This table gives calculated densities of 9 crystals that contain calcium. The calculations were done with PBE in VASP. The mean atomic masses were not computed but derived from the formulas.

```
crystal           structure  density (g/cm³)  mean atomic mass (u)
Ca3Cl2               P4/mmm             1.79                  38.2
Ca2P                 P6/mmm             2.08                  37.0
Ca4BeBi               F-43m             3.04                  63.1
CsCaF4               P4/mmm             3.11                  41.5
CaSi3N2              P6/mmm             3.35                  25.4
BaCaSe3    cubic perovskite             3.35                  82.9
Ca2Ru2Bi3            P6/mmm             4.35                 129.9
SrCaI2               P4/mmm             4.65                  95.4
CaHf3            Cu3Au type             9.76                 143.9
```

The highest density belongs to CaHf3 with 9.76 g/cm³, the lowest density to Ca3Cl2 with 1.79 g/cm³. Most crystals with a higher density also have a higher mean atomic mass, with some exceptions. Compare CaSi3N2 and Ca4BeBi. With 3.35 g/cm³, the density of CaSi3N2 is higher than the 3.04 g/cm³ of Ca4BeBi, yet its mean atomic mass, 25.4 u, is lower than 63.1 u. The lower density of Ca4BeBi comes from the room its atoms take up. Each occupies 34.49 Å³ on average, against 12.60 Å³ in CaSi3N2. This more than offsets the heavier atoms of Ca4BeBi, because density is mean atomic mass over volume per atom.